Below are density, volume per atom and formation energy of 10 crystals of space group C2/m that contain selenium. We calculated them with GPAW at the PBEsol level. The mean atomic mass is not a calculated result. It follows from the formula. Whether each of these crystals can be made is an open question here. These calculations do not answer it. Some have never been made.

```
crystal      density (g/cm³)  volume per atom (Å³)  formation energy (eV/atom)  mean atomic mass (u)
Pb3TeSe2                8.40                  29.9                      −0.466                 151.2
Hg4Te2SeS               9.94                  24.4                      −0.081                 146.1
SbTeSe                  5.82                  31.2                      −0.123                 109.4
PtGe3Te2Se2             7.84                  21.9                      −0.114                 103.3
Cd4Te2SeS               7.12                  23.8                      −0.353                 102.0
OsSe4                   8.02                  21.0                      −0.051                 101.2
Cd5TeSe4                7.21                  23.1                      −0.422                 100.6
Cd8TeSe7                7.20                  22.8                      −0.435                  98.7
RuSe4                   6.75                  20.5                      −0.187                  83.4
Zn4Te2SeS               6.60                  19.7                      −0.291                  78.5
```

In these crystals, formation energy and volume per atom do not appear to be related in any clear way. Among the entries, 3 contain cadmium. Their formation energy averages −0.403 eV/atom, while the other crystals average −0.188 eV/atom.

One element moves down its group in Zn4Te2SeS −0.291 eV/atom, Cd4Te2SeS −0.353 eV/atom, Hg4Te2SeS −0.081 eV/atom. The formation energy does not follow this in a single direction. The formation energy ranges from −0.466 eV/atom for Pb3TeSe2 to −0.051 eV/atom for OsSe4.